Using GPAW with PBEsol, we calculated the ionisation energy and minimum direct gap of 13 films that contain tin. The table summarises these values. We take the crystal structures as relaxed earlier with r2SCAN.

```
crystal            crystal structure              film  ionisation energy (eV)  minimum direct gap (eV)
SnSiO4(110)                   C222_1            15.3 Å                     8.1                      2.8
HfSnO4(110)                   I4_1md             7.2 Å                     7.8                      2.2
Cd2Sn3O8(100)                   C2/m            10.6 Å                     6.3                      1.7
SnS2(001)                      Fd-3m            10.4 Å                     5.8                      0.9
Si3Sn(010)                      Fmm2   4.8 Å, H-capped                     5.0                      1.9
Si3Ge2SnC2(11-20)               P3m1             3.6 Å                     5.0                      1.0
ZnSnSb2(110)                   I-42d             4.4 Å                     4.7                      0.8
Si2Sn(100)                     I-4m2   4.1 Å, H-capped                     4.7                      1.4
GeSnTeSe(11-20)                  R3m             4.2 Å                     4.7                      1.3
GeSnSeS(11-20)                   R3m             8.0 Å                     4.7                      1.2
Sn3TeSe2(100)                   Immm             4.4 Å                     4.4                      0.9
Si5Sn(010)                      Imm2  11.9 Å, H-capped                     4.2                      0.6
NaSnP(11-20)                  P6_3mc             9.8 Å                     3.8                      0.3
```

There is a general tendency for the minimum direct gap to be larger in crystals whose ionisation energy is higher. Compare SnS2(001) with Si2Sn(100). Although the ionisation energy of SnS2(001) (5.8 eV) is higher than that of Si2Sn(100) (4.7 eV), the minimum direct gap of SnS2(001) (0.9 eV) is smaller than that of Si2Sn(100) (1.4 eV). The 3 crystals that contain oxygen have a mean ionisation energy of 7.4 eV, while the others have a mean of 4.7 eV.